The table lists the change in volume per atom and distance to the site's neighbours of 14 point defects in crystals that contain platinum. All values were calculated with PBE in VASP.

\begin{tabular}{lrrrr}
\hline
crystal & crystal structure & defect & change in volume (\%) & mean distance to neighbours (Å) \\
\hline
Hg4Pt & Im-3m & 12.5\% Mg & -1.765 & 2.645 \\
Cu2Pt & Immm & 11.1\% Ni & -1.427 & 2.613 \\
SrPtAs & P6\_3/mmc & 12.5\% Ca & -0.920 & 3.326 \\
PtBi2 & P31m & In-doped, cell of 27 atoms & -0.775 & 2.790 \\
Na2PtO3 & Fddd & Ga-doped, cell of 24 atoms & -0.713 & 2.074 \\
Cu3Pt2Ir & P3m1 & 12.5\% Ga & -0.480 & 2.695 \\
ZnPt & P4/mmm & 25\% Pd & -0.376 & 2.755 \\
Fe2Pd3Pt3 & P4mm & 25\% Cu & -0.350 & 2.760 \\
Mn3Ni8Pt & P4/mmm & 12.5\% Co & -0.114 & 2.530 \\
TiPtGe & half-Heusler & Ir-doped, cell of 24 atoms & -0.072 & 2.566 \\
Fe2NiPt & Cmmm & 12.5\% Co & 0.139 & 2.621 \\
BaPt5 & P6/mmm & 3.33\% Ag & 0.324 & 2.761 \\
Zr2Pt2SiGe & R3m & Au-doped, cell of 24 atoms & 0.782 & 2.717 \\
NiPtSi2 & Pmn2\_1 & 25\% Pd, −3.6\% biaxial strain in the (010) plane & 1.732 & 2.650 \\
\hline
\end{tabular}

Change in volume per atom and distance to the site's neighbours vary without a clear pattern across the table. The distance to the site's neighbours ranges from 2.074 Å for Ga-doped Na2PtO3 to 3.326 Å for SrPtAs with 12.5% Ca.